**Reading a table of point defects in crystals that contain selenium: gap between filled and empty levels and outward shift of the neighbours**

For this exercise we take 17 point defects in crystals that contain selenium and tabulate their gap between filled and empty levels and outward shift of the neighbours. Every value was calculated with PBEsol, using the unnamed plane-wave code.

\begin{tabular}{lrrrr}
\hline
crystal & crystal structure & defect & gap between filled and empty levels (eV) & mean outward shift of neighbours (Å) \\
\hline
Zn3CdSe2S2 & Cm & S vacancy (next to 3 Cd and 1 Zn), +2.4\% biaxial strain in the (11-20) plane, cell of 31 atoms & 1.12 & -0.21 \\
MgZn4Te2Se3 & Cm & Zn-on-Te antisite (next to 4 Zn), cell of 30 atoms & 0.54 & -0.17 \\
Pb2SeS & P2/m & Se vacancy (site 2 of 2), cell of 23 atoms & 0.00 & -0.10 \\
Sn3PbSe4 & Pm-3m & Se vacancy (next to 6 Sn), cell of 31 atoms & 0.00 & -0.09 \\
ZnHgSeS & P3m1 & S-on-Se antisite (next to 4 Zn), cell of 32 atoms & 0.00 & -0.08 \\
MgZn6Te2Se5 & R3m & Se vacancy (site 4 of 5), cell of 41 atoms & 0.44 & -0.04 \\
WSeS & – & W vacancy, sheet, cell of 35 atoms & 0.14 & 0.01 \\
LiGdSe2 & R-3m & Gd-on-Li antisite, cell of 28 atoms & 0.00 & 0.02 \\
InAgSe2 & I-42d & In-on-Ag antisite, cell of 32 atoms & 0.00 & 0.07 \\
SnPb5Se2S4 & Cmmm & S-on-Pb antisite (site 3 of 3), cell of 24 atoms & 0.00 & 0.08 \\
ZnCdSeS & Pmm2 & Se-on-S antisite, +0.75\% biaxial strain in the (100) plane, cell of 32 atoms & 0.82 & 0.09 \\
Sn3Pb3SeS5 & Cm & Pb vacancy (next to 6 S), cell of 35 atoms & 0.00 & 0.09 \\
Mg2SnPbSe4 & Pmm2 & Sn-on-Mg antisite (site 1 of 2), cell of 32 atoms & 0.27 & 0.12 \\
Zn2Cd2SeS3 & P3m1 & Cd-on-Zn antisite (site 3 of 4), cell of 48 atoms & 0.79 & 0.15 \\
Al4CdP4Se & R3m & Al-on-P antisite (site 1 of 4), cell of 40 atoms & 0.00 & 0.17 \\
CaFeSeO & Pnma & Ca vacancy, cell of 31 atoms & 0.00 & 0.34 \\
HfTeSe & – & Te vacancy, sheet, cell of 47 atoms & 0.00 & 0.35 \\
\hline
\end{tabular}

In this table there is no clear relation between the gap between filled and empty levels and the outward shift of the neighbours. Taking the 6 crystals that contain zinc on their own, we find a mean outward shift of the neighbours of -0.04 Å. For the remainder the mean is 0.10 Å.